**Table of change in volume per atom and distance to the site's neighbours for point defects in crystals that contain zinc**

For 19 point defects in crystals that contain zinc, the table gives the change in volume per atom and distance to the site's neighbours as calculated in UPET at the PET-OMat-S level.

| crystal | crystal structure | defect | change in volume (%) | mean distance to neighbours (Å) |
|---|---|---|---|---|
| MgZn3Cd2O6 | R3 | Cu-doped, cell of 24 atoms | -2.96 | 1.99 |
| SrZn2Sb2 | P-3m1 | Ge-doped, cell of 30 atoms | -1.46 | 2.55 |
| ZnCdSeS | Pmm2 | Al-doped, cell of 32 atoms | -1.19 | 2.38 |
| InGaZnO4 | R3m | Pt-doped, cell of 28 atoms | -0.81 | 2.09 |
| ZnTe | zinc blende | Ru-doped, cell of 32 atoms | -0.21 | 2.60 |
| ZnAl4Ni | I422 | Fe-doped, cell of 24 atoms | -0.08 | 2.53 |
| Zn3HgSe2S2 | Pmm2 | P-doped, cell of 32 atoms | 0.34 | 2.32 |
| K4ZnP2 | R-3m | S-doped, cell of 28 atoms | 0.45 | 2.21 |
| Zn5Cd3S8 | P3m1 | Mg-doped, cell of 48 atoms | 0.56 | 2.48 |
| Mg2ZnCd2HgTe6 | C2 | 16.7% In | 0.57 | 2.87 |
| ZnSnAs2 | I-42d | Ga-doped, cell of 32 atoms | 0.70 | 2.52 |
| ZnHgS2 | P3m1 | Se-doped, cell of 36 atoms | 0.79 | 2.60 |
| TiZnO3 | R-3 | Sb-doped, cell of 40 atoms | 1.13 | 2.02 |
| ZrZn2 | cubic Laves | Cd-doped, cell of 24 atoms | 1.79 | 2.69 |
| Zn3CdTe4 | Pm | 16.7% Al | 1.97 | 2.71 |
| Zn2CdO3 | P6_3mc | S-doped, cell of 36 atoms | 2.80 | 2.31 |
| ZnCu2SiSe4 | Pmn2_1 | Sb-doped, cell of 32 atoms | 3.13 | 2.70 |
| ZnSiO3 | R32 | 25% Ga | 3.44 | 2.03 |
| Mg2Zn3O5 | R-3m | La-doped, cell of 40 atoms | 5.63 | 2.33 |

The change in volume per atom is largest for La-doped Mg2Zn3O5, at 5.63 %, and smallest for Cu-doped MgZn3Cd2O6, at -2.96 %. No clear trend links the change in volume per atom to the distance to the site's neighbours across these crystals.